Calculated minimum optical phonon frequency, Debye temperature and bulk modulus of crystals that contain phosphorus

Listed below are 7 crystals that contain phosphorus, each with its minimum optical phonon frequency, Debye temperature and bulk modulus as calculated with PET-OMat-S in UPET 0.3.1.

```
crystal	structure	min. optical phonon at Γ (cm⁻¹)	elastic Debye temperature (K)	bulk modulus (GPa)
Al2In5Sb2P5	R3m	25.70	275.4	54
Y2AlGaP4	Cm	39.35	214.5	43
Al4InAs2P3	R3m	47.16	400.1	71
K4CuP2	R-3m	57.91	211.9	17
In2AsP	P-4m2	59.58	261.6	53
AlB4P4N	R3m	126.21	976.6	155
Nb2AsP	Imm2	154.65	471.5	172
```

Between K4CuP2 and Nb2AsP lies the full spread in bulk modulus, from 17 GPa to 172 GPa. In general, a higher bulk modulus goes together with a higher Debye temperature, though not in every case. One exception is Nb2AsP: its bulk modulus is higher than that of AlB4P4N (172 GPa against 155 GPa), yet its Debye temperature, 471.5 K, is lower than that of AlB4P4N, 976.6 K.